Table of density of states near the Fermi level, formation energy and mean nearest-neighbour distance for crystals that contain vanadium

This section reports density of states near the Fermi level, formation energy and mean nearest-neighbour distance of 10 crystals that contain vanadium, computed with WC in Quantum ESPRESSO 7.5. Mean atomic masses in the table are derived from the formulae, not from the calculations.

```
crystal     structure  DOS within 0.2 eV of the Fermi level (states/eV per atom)  formation energy (eV/atom)  mean atomic mass (u)  mean nearest-neighbour distance (Å)
ZrV2      cubic Laves                                                        1.9                        0.04                    64                                 2.72
TaV2      cubic Laves                                                        1.5                       -0.11                    94                                 2.64
VRuSi2         P4/mmm                                                        0.8                       -0.45                    52                                 2.54
TiVSi          P4/nmm                                                        0.8                       -0.43                    42                                 2.46
TaVCN           P-6m2                                                        0.5                       -0.75                    64                                 2.06
VWN            P4/nmm                                                        0.4                       -0.46                    83                                 2.10
Ta2V2CN          P3m1                                                        0.4                       -0.76                    82                                 2.07
TaVN           P4/nmm                                                        0.4                       -0.99                    82                                 2.11
VMoSi3Ge         Amm2                                                        0.4                       -0.43                    51                                 2.58
VAlFe2        Heusler                                                        0.1                       -0.46                    47                                 2.44
```

There is a tendency for the mean nearest-neighbour distance to be larger in crystals whose formation energy is higher, with some exceptions. A counterexample is TaVCN against TaVN: its formation energy is higher (-0.75 eV/atom against -0.99 eV/atom), but its mean nearest-neighbour distance of 2.06 Å is smaller than the 2.11 Å of TaVN. The mean nearest-neighbour distance ranges from 2.06 Å for TaVCN to 2.72 Å for ZrV2.